**Results for crystals of space group R3m: mean nearest-neighbour distances**

Calculations with rev-vdW-DF2 in VASP gave the mean nearest-neighbour distances listed here for 12 crystals of space group R3m. The mean atomic mass followed directly from the chemical formula. Some of these crystals exist only on paper, and the calculations did not show whether all of them can be made.

```
crystal       mean nearest-neighbour distance (Å)  mean atomic mass (u)
Si4Ge2PbC3                                  2.115                    50
Zr2Si3Sn2C3                                 2.193                    54
GeSn6C7                                     1.971                    62
NbPb3PO8                                    1.868                    67
GaAgSeS                                     2.526                    72
AlGaSbAs                                    2.534                    73
Ge2Sb4Te5Se3                                2.930                   108
GeBi2Te2S2                                  2.856                   116
Ge3Bi2Te4Se2                                2.897                   119
BiSbTeSe2                                   2.929                   123
MnBi2Te2Se2                                 2.887                   127
HgSbAs                                      2.904                   132
```

Where the mean nearest-neighbour distance was larger, the mean atomic mass was usually higher too. A counterexample was Ge2Sb4Te5Se3 compared with MnBi2Te2Se2. Its mean nearest-neighbour distance of 2.930 Å exceeded the 2.887 Å of MnBi2Te2Se2, but its mean atomic mass of 108 u was lower than the 127 u of MnBi2Te2Se2. At the top of the range in mean nearest-neighbour distance stood Ge2Sb4Te5Se3 with 2.930 Å, and at the bottom NbPb3PO8 with 1.868 Å.